## The defect formation energy and maximum shift of a host atom of point defects in crystals that contain arsenic

The defect formation energy and maximum shift of a host atom of 10 point defects in crystals that contain arsenic were computed with PBEsol. GPAW 26.7.0 was used for all runs, and the table shows the results.

| crystal | crystal structure | defect | defect formation energy (eV) | max. shift of a host atom (Å) |
|---|---|---|---|---|
| Ga2SbAs | R3m | As vacancy, cell of 27 atoms | 2.53 | 2.361 |
| ZrCuSiAs | P4/nmm | As interstitial, cell of 33 atoms | 3.59 | 2.092 |
| GaAlAs2 | Cm | As vacancy (site 2 of 4), −0.8% biaxial strain in the (100) plane, cell of 31 atoms | 3.31 | 0.466 |
| Cs2SiAs2 | Ibam | Cs vacancy, cell of 29 atoms | 1.78 | 0.315 |
| AlGa4InAs6 | P3m1 | Al-on-As antisite (site 3 of 6), cell of 36 atoms | 2.35 | 0.268 |
| In2AsP | Pm | As vacancy (site 3 of 3), cell of 23 atoms | 2.32 | 0.261 |
| CaLi2ZrAs4 | P4mm | As-on-Li antisite, cell of 32 atoms | 1.36 | 0.144 |
| AlInAsP | P3m1 | Al-on-In antisite, cell of 36 atoms | -0.71 | 0.142 |
| Ga3In4As7 | C2 | In-on-Ga antisite (site 2 of 2), cell of 28 atoms | 0.22 | 0.133 |
| AlGa3In2As6 | Cm | As-on-In antisite (site 2 of 2), cell of 24 atoms | 1.51 | 0.077 |

In general, a larger maximum shift of a host atom goes with a higher defect formation energy. An exception to the trend: the Al-on-In antisite in AlInAsP has a larger maximum shift of a host atom than the As-on-In antisite in AlGa3In2As6 (0.142 Å against 0.077 Å), but a lower defect formation energy (-0.71 eV against 1.51 eV). Of the crystals in the table, 5 contain indium. They average 1.14 eV in defect formation energy. The remaining crystals average 2.51 eV. A similar maximum shift of a host atom does not mean a similar defect formation energy. The As-on-Li antisite in CaLi2ZrAs4 has 0.144 Å and the Al-on-In antisite in AlInAsP has 0.142 Å, but their defect formation energies are 1.36 eV and -0.71 eV.